We calculated density of states near the Fermi level, mean nearest-neighbour distance and Fermi velocity for 8 crystals of space group R3m that contain antimony with PBEsol in GPAW 26.7.0, and the results are collected in the table below.

| crystal | DOS within 0.2 eV of the Fermi level (states/eV per atom) | mean nearest-neighbour distance (Å) | mean Fermi velocity (×10⁵ m/s) |
|---|---|---|---|
| Sb2CS | 0.280 | 2.3094 | 7.8 |
| Au2SbCl | 0.265 | 2.4802 | 6.8 |
| BSbN2 | 0.232 | 1.7255 | 5.0 |
| CuSbS2 | 0.553 | 2.3435 | 4.8 |
| CuSbSe2 | 0.477 | 2.4719 | 4.5 |
| CuSbTe2 | 0.444 | 2.6437 | 4.4 |
| CdSnSbP | 0.367 | 2.6154 | 4.2 |
| NbGe2Sb | 0.563 | 2.6348 | 3.6 |

The mean nearest-neighbour distance is largest for CuSbTe2, at 2.6437 Å, and smallest for BSbN2, at 1.7255 Å. In most cases a larger mean nearest-neighbour distance goes along with a lower Fermi velocity. Au2SbCl and CuSbS2 are a case where it does not hold. Au2SbCl has 2.4802 Å for mean nearest-neighbour distance and CuSbS2 has 2.3435 Å, yet the Fermi velocity of Au2SbCl is higher, at 6.8 ×10⁵ m/s against 4.8 ×10⁵ m/s. Although Au2SbCl and CuSbSe2 nearly match in mean nearest-neighbour distance, at 2.4802 Å and 2.4719 Å, they are well apart in Fermi velocity, at 6.8 ×10⁵ m/s and 4.5 ×10⁵ m/s.